Point defects in crystals that contain aluminium: gap between filled and empty levels and maximum atomic spin moment

The values below are calculated, not measured. They give the gap between filled and empty levels and maximum atomic spin moment of 12 point defects in crystals that contain aluminium, from HSE06 runs in VASP 6.6.1. The structures used here come from an earlier relaxation with PBEsol.

| crystal | crystal structure | defect | gap between filled and empty levels (eV) | max. spin moment of an atom (μB) |
|---|---|---|---|---|
| Al2CoO4 | spinel | Mn-doped, cell of 28 atoms | 4.756 | 4.495 |
| Li2AlFeO4 | Pmn2_1 | N-doped, cell of 32 atoms | 2.357 | 4.131 |
| ZnAl2O4 | spinel | Zn vacancy, cell of 27 atoms | 0.918 | 0.419 |
| ScAlBi2O6 | R3 | Sn-doped, cell of 30 atoms | 0.859 | 0.388 |
| Al3Ga2InP6 | Cm | Ga vacancy (site 1 of 2), cell of 23 atoms | 0.745 | 0.251 |
| Al7AsP6 | Cm | Al vacancy (site 4 of 7), cell of 41 atoms | 0.461 | 0.274 |
| Al4GaAs5 | Cm | Pb-doped, cell of 50 atoms | 0.373 | 0.091 |
| GaAlP2 | Cm | Ga vacancy (site 2 of 2), cell of 31 atoms | 0.255 | 0.286 |
| Al2Ga2InAs5 | R3m | Ga vacancy (site 2 of 2), cell of 29 atoms | 0.000 | 0.174 |
| Ga3AlAs4 | Amm2 | As vacancy (next to 2 Al and 2 Ga), cell of 31 atoms | 0.000 | 0.072 |
| AlN | zinc blende | Cd-doped, cell of 32 atoms | 0.000 | 0.134 |
| Al3GaO6 | R3 | Zn-doped, cell of 40 atoms | 0.000 | 0.109 |

- Split the table in two. The 5 crystals that contain oxygen have a mean gap between filled and empty levels of 1.778 eV. The remaining ones average 0.262 eV.
- In most cases, a crystal with a larger gap between filled and empty levels also has a larger maximum atomic spin moment. This is a tendency, not a law.
- The Ga vacancy in Al2Ga2InAs5 and Pb-doped Al4GaAs5 are a counterexample. With 0.373 eV against 0.000 eV, Pb-doped Al4GaAs5 has the larger gap between filled and empty levels. But its maximum atomic spin moment is smaller: 0.091 μB, against 0.174 μB for the Ga vacancy in Al2Ga2InAs5.